Summary of formation energy and maximum zone-centre phonon frequency without LO shift in crystals of space group P4/mmm

The table lists the formation energy and maximum zone-centre phonon frequency without LO shift of 15 crystals of space group P4/mmm, calculated with SevenNet-l3i5 in SevenNet 0.13.0. Mean atomic mass is set by the formula alone and is not a calculated quantity. These results say nothing about whether each crystal can be made, and some are known only on paper.

\begin{tabular}{lrrr}
\hline
crystal & mean atomic mass (u) & formation energy (eV/atom) & max. phonon at Γ, no LO shift (cm⁻¹) \\
\hline
Nd2Ti2SeO5 & 54.32 & -2.73 & 645.8 \\
VCd2Ge & 87.10 & 0.23 & 153.0 \\
BaTi2SnO6 & 44.78 & -2.63 & 658.2 \\
K2CdPbCl6 & 61.05 & -1.45 & 242.7 \\
LaTaGe2O6 & 56.11 & -1.59 & 780.6 \\
Mg3ZnSe4 & 56.77 & -1.01 & 211.0 \\
Al6WMo & 55.21 & -0.31 & 337.1 \\
Sc3TiAl2O9 & 25.38 & -2.81 & 795.2 \\
LaScIn6 & 109.10 & -0.42 & 129.6 \\
TaCo2Ir & 122.76 & -0.38 & 210.9 \\
NbAl5CuW & 59.40 & -0.21 & 340.7 \\
Cu6PdSn & 75.80 & -0.03 & 224.1 \\
MgPbSeS & 85.63 & -0.77 & 185.5 \\
Sc2ZnPb & 90.62 & -0.38 & 161.9 \\
Fe3Pd2 & 76.08 & -0.11 & 352.7 \\
\hline
\end{tabular}

- Of all entries, Sc3TiAl2O9 has the highest maximum zone-centre phonon frequency without LO shift, at 795.2 cm⁻¹, and LaScIn6 the lowest, at 129.6 cm⁻¹.
- Crystals with a higher maximum zone-centre phonon frequency without LO shift tend to have a lower mean atomic mass.
- Fe3Pd2 runs against this trend: its maximum zone-centre phonon frequency without LO shift is higher than that of Mg3ZnSe4 (352.7 cm⁻¹ against 211.0 cm⁻¹), yet its mean atomic mass, at 76.08 u, is higher than the 56.77 u of Mg3ZnSe4.